Calculated bulk modulus, formation energy and minimum optical phonon frequency of 9 crystals that contain cobalt. Method PET-OMat-S, program UPET.

| crystal | structure | bulk modulus (GPa) | formation energy (eV/atom) | min. optical phonon at Γ (cm⁻¹) |
|---|---|---|---|---|
| NaCo4Sb12 | Im-3 | 80.0 | -0.19 | 69 |
| Co3Cu | R-3m | 176.0 | 0.07 | 92 |
| MnCoNi2 | P3m1 | 145.8 | 0.03 | 107 |
| Co7Pd | Fmmm | 177.4 | 0.05 | 114 |
| Mn2CoNiP2 | P2_1/m | 175.3 | -0.62 | 139 |
| Ti2AlCo | P4/mmm | 125.2 | -0.35 | 139 |
| CoNi5 | C2/m | 196.9 | 0.00 | 144 |
| Co7Cu | P4/mmm | 179.0 | 0.07 | 147 |
| Co2NiCu | I4/mmm | 182.8 | 0.11 | 180 |

Where minimum optical phonon frequency is higher, bulk modulus is mostly higher as well. Against the trend, Ti2AlCo has a higher minimum optical phonon frequency than Co3Cu, 139 cm⁻¹ against 92 cm⁻¹, while its bulk modulus of 125.2 GPa is lower than the 176.0 GPa of Co3Cu. CoNi5 has the highest bulk modulus (196.9 GPa), and NaCo4Sb12 has the lowest bulk modulus (80.0 GPa).